Volume per atom and density in a set of crystals that contain zinc

This table collects calculated volume per atom and density for 15 crystals that contain zinc, obtained with PET-OMat-S in UPET. The mean atomic mass was not calculated with the method above. It follows from the chemical formula.

| crystal | mean atomic mass (u) | volume per atom (Å³) | density (g/cm³) |
|---|---|---|---|
| Y2Zn17 (R-3m) | 67.9 | 16.116 | 6.99 |
| Sr2ZnBi2 (Ibam) | 131.7 | 34.516 | 6.34 |
| ZnHgSeS (R3m) | 94.3 | 25.217 | 6.21 |
| TiZnNiO4 (Imma) | 33.7 | 10.933 | 5.12 |
| ZnInH3 (cubic perovskite) | 36.6 | 11.663 | 5.22 |
| ZnCo (WC type) | 62.2 | 12.236 | 8.43 |
| Zn2Ga2C3 (R3m) | 43.7 | 12.601 | 5.77 |
| ZnGeN2 (Pmc2_1) | 41.5 | 11.717 | 5.88 |
| Li6Zn2Ir6GeSn (Fmm2) | 94.8 | 14.044 | 11.21 |
| Cu2ZnSnSe4 (Amm2) | 78.4 | 23.925 | 5.44 |
| TaNbZnO6 (P4_2nm) | 48.4 | 11.949 | 6.72 |
| ZnCd5Se6 (C2) | 91.8 | 25.580 | 5.96 |
| ZnFeSn8 (C222) | 107.1 | 24.149 | 7.36 |
| Zn5Te4S (R3m) | 86.9 | 27.638 | 5.22 |
| Zn3SeS2 (P-3m1) | 56.5 | 17.560 | 5.35 |

- The volume per atom ranges from 10.933 Å³ for TiZnNiO4 to 34.516 Å³ for Sr2ZnBi2.
- The mean atomic mass and the volume per atom tend to rise together: a higher mean atomic mass usually goes with a larger volume per atom.
- The tendency does not hold for Li6Zn2Ir6GeSn and Cu2ZnSnSe4. Although the mean atomic mass of Li6Zn2Ir6GeSn is higher (94.8 u against 78.4 u), its volume per atom is smaller (14.044 Å³ against 23.925 Å³).
- With a mean atomic mass of 94.3 u, ZnHgSeS is very close to Li6Zn2Ir6GeSn (94.8 u), but its volume per atom of 25.217 Å³ differs clearly from the 14.044 Å³ of Li6Zn2Ir6GeSn.